The following table gives the density of states near the Fermi level and Fermi velocity of 9 elemental crystals, as calculated with LAK in VASP. The crystal structures had been relaxed beforehand with PBE.

| crystal | structure | DOS within 0.2 eV of the Fermi level (states/eV per atom) | mean Fermi velocity (×10⁵ m/s) |
|---|---|---|---|
| Ag | P6_3/mmc | 0.26 | 14.50 |
| Ge | I4_1/amd | 0.37 | 14.08 |
| Li | bcc | 0.42 | 9.67 |
| Mo | bcc | 0.53 | 8.53 |
| Ir | hcp | 1.16 | 5.40 |
| Fe | bcc | 0.64 | 5.11 |
| V | bcc | 1.63 | 4.09 |
| Ni | fcc | 1.13 | 3.72 |
| Ti | fcc | 1.42 | 3.55 |

On the whole, the density of states near the Fermi level decreased as the Fermi velocity increased, so that crystals with a higher Fermi velocity mostly had a lower density of states near the Fermi level. This did not hold for Ir and Fe. The Fermi velocity of Ir, 5.40 ×10⁵ m/s, exceeded that of Fe, 5.11 ×10⁵ m/s, but the density of states near the Fermi level of Ir was higher, at 1.16 states/eV per atom against 0.64 states/eV per atom. Of the crystals in the table, Ag had the highest Fermi velocity, at 14.50 ×10⁵ m/s, and Ti the lowest, at 3.55 ×10⁵ m/s.